Table of band gap and shear modulus: crystals that contain potassium

Calculated with LDA in SIESTA, the band gap and shear modulus of 8 crystals that contain potassium are collected in the table below. Unlike the other columns, the mean atomic mass follows directly from the formula. With LDA, calculated band gaps tend to be smaller than measured.

\begin{tabular}{lrrrr}
\hline
crystal & structure & band gap (eV) & shear modulus (GPa) & mean atomic mass (u) \\
\hline
KAlO2 & Fd-3m & 2.9 & 34.4 & 24.52 \\
KMgHBr2 & Pmmm & 3.9 & 19.7 & 44.84 \\
KC & Immm & 3.3 & 8.6 & 25.55 \\
KTaO3 & cubic perovskite & 2.0 & 139.6 & 53.61 \\
KZnF3 & cubic perovskite & 4.2 & 46.5 & 32.29 \\
K2BaS2 & P-3m1 & 2.8 & 16.1 & 55.93 \\
KCoF3 & cubic perovskite & 0.0 & 39.0 & 31.01 \\
KNaSe & P4/nmm & 2.1 & 11.1 & 47.02 \\
\hline
\end{tabular}

Sorting by the shear modulus leaves the band gap without a clear pattern. KTaO3 has the highest shear modulus, 139.6 GPa, while KC has the lowest, 8.6 GPa.